The table lists minimum direct gaps for 11 crystals that contain indium, calculated with PBE0@PBE in GPAW 26.7.0. All crystal structures had first been relaxed with PBEsol. The mean atomic mass is not a calculated result. It follows from the formula.

```
crystal     structure  minimum direct gap (eV)  mean atomic mass (u)
AlIn2Sb3        I-4m2                    1.442                103.65
AlIn2As3        I-4m2                    1.593                 80.23
Al2InSb3         P3m1                    1.756                 89.01
AlGaIn2Te6         P1                    1.990                109.19
InAlN2            R3m                    2.518                 42.45
Cs2InAgCl6      Fm-3m                    3.042                 70.12
GaInTl2F6       Fm-3m                    3.522                 70.73
Al3Ga2InN6         Cm                    3.792                 34.94
GaInO3            R-3                    4.271                 46.51
Al2InN3         P-3m1                    4.909                 35.13
InBO3            R-3c                    5.907                 34.73
```

The largest minimum direct gap belongs to InBO3 (5.907 eV), the smallest to AlIn2Sb3 (1.442 eV). By and large, the crystals with the higher mean atomic mass are those with the smaller minimum direct gap. AlGaIn2Te6 and AlIn2As3 break the pattern. The mean atomic mass of AlGaIn2Te6 is higher (109.19 u against 80.23 u), but its minimum direct gap is larger (1.990 eV against 1.593 eV). The mean atomic mass of Al3Ga2InN6 (34.94 u) is close to that of InBO3 (34.73 u). Their minimum direct gaps, 3.792 eV and 5.907 eV, are not.